**Calculated densities of states at the Fermi level of crystals that contain phosphorus**

Using VASP at the PBE level, we obtain the densities of states at the Fermi level for 9 crystals that contain phosphorus. The table below summarizes them. Before these calculations, we relax the crystal structures with PBEsol. The mean atomic mass does not come from the calculations. It follows directly from the formula.

| crystal | structure | DOS at the Fermi level (states/eV per atom) | mean atomic mass (u) |
|---|---|---|---|
| InBP2 | R3m | 0.07 | 47 |
| Ni2AsP | C2/m | 0.43 | 56 |
| ZrMoP | P-62m | 0.44 | 73 |
| Rb2NbAsP | Immm | 1.81 | 74 |
| Rb2MoAsP | Immm | 0.98 | 75 |
| TlBAsP | R3m | 0.15 | 80 |
| Be2Pb2As3P | R3m | 0.12 | 86 |
| Mg2Pb2As3P | R3m | 0.10 | 90 |
| Zn2Pb2As3P | R3m | 0.12 | 100 |

The data reveal no systematic link between the mean atomic mass and the density of states at the Fermi level. For the 3 crystals that contain lead, the density of states at the Fermi level averages 0.11 states/eV per atom. The remaining crystals average 0.65 states/eV per atom.